### Calculated density, formation energy, volume per atom and Fermi velocity of crystals that contain tellurium

For 7 crystals that contain tellurium, the table gives the density, formation energy, volume per atom and Fermi velocity as calculated with LDA in VASP.

```
crystal            density (g/cm³)  formation energy (eV/atom)  volume per atom (Å³)  mean Fermi velocity (×10⁵ m/s)
SmTe (NiAs type)              7.27                     -1.5949                31.745                           0.268
SmTe (rock salt)              7.49                     -1.6851                30.800                           0.451
HfTe2 (CdI2 type)             8.68                     -0.8163                27.658                           5.603
CeTe (CsCl type)              8.39                     -1.1641                26.494                           1.013
GaInTe2 (R-3m)                6.98                     -0.2495                26.139                           9.703
NbTeSe (R3m)                  7.18                     -0.6582                23.073                           2.771
PtTeSe (P3m1)                10.37                     -0.4148                21.442                           5.466
```

Among these crystals, GaInTe2 has the highest formation energy, at -0.2495 eV/atom, and SmTe (rock salt) the lowest formation energy, at -1.6851 eV/atom. In general, the formation energy is higher for crystals whose Fermi velocity is higher. SmTe (rock salt) runs against this tendency: its Fermi velocity is higher than that of SmTe (NiAs type) (0.451 ×10⁵ m/s vs. 0.268 ×10⁵ m/s), but its formation energy is lower (-1.6851 eV/atom vs. -1.5949 eV/atom).